We calculate the densities of states near the Fermi level of 7 crystals of space group Amm2 with AM05, using VASP, and collect the results below. These calculations use structures previously relaxed with r2SCAN. The calculations do not produce the mean atomic mass. The formula determines it.

| crystal | DOS within 0.2 eV of the Fermi level (states/eV per atom) | mean atomic mass (u) |
|---|---|---|
| Cu2AgSn | 0.265 | 88 |
| Ta3CN2 | 0.220 | 97 |
| Cu2AuSn | 0.265 | 111 |
| YNbCoAu | 0.547 | 109 |
| Zr2Ru3MoSi3 | 0.586 | 74 |
| NiCu2Sn | 0.440 | 76 |
| Ru3CN2 | 0.657 | 57 |

Ru3CN2 tops the table in density of states near the Fermi level with 0.657 states/eV per atom. Ta3CN2 sits at the bottom with 0.220 states/eV per atom. The mean atomic mass and the density of states near the Fermi level mostly move in opposite directions across the table. One exception is YNbCoAu compared with Cu2AgSn. Its mean atomic mass is higher (109 u against 88 u), while its density of states near the Fermi level is higher (0.547 states/eV per atom against 0.265 states/eV per atom).